# Crystals of space group Immm: band gaps

The table below lists band gaps for 9 crystals of space group Immm. These are calculated values, obtained with r2SCAN+rVV10 using VASP. The atomic positions and cell shapes were taken from a prior r2SCAN relaxation. Keep in mind that the average atomic mass is simply worked out from the formula and involves no calculation of the crystal.

| crystal | band gap (eV) | mean atomic mass (u) |
|---|---|---|
| TiSi2GeO8 | 2.138 | 25 |
| WSi3O8 | 0.195 | 33 |
| WB4 | 0.000 | 45 |
| Y2TaNbO8 | 2.732 | 48 |
| Hf3SiO8 | 3.318 | 58 |
| Hf3GeO8 | 2.852 | 61 |
| Hf3SnO8 | 3.325 | 65 |
| TaNb2N3 | 0.000 | 68 |
| SnPb2Se3 | 0.161 | 128 |

I could not see any consistent connection between the mean atomic masses and the band gaps in this set. Along Hf3SiO8 3.318 eV, Hf3GeO8 2.852 eV, Hf3SnO8 3.325 eV, where one element goes down the group, the band gap is not monotonic. Averaged over the 6 entries that contain oxygen, the band gap is 2.427 eV, compared with 0.054 eV for the remaining ones.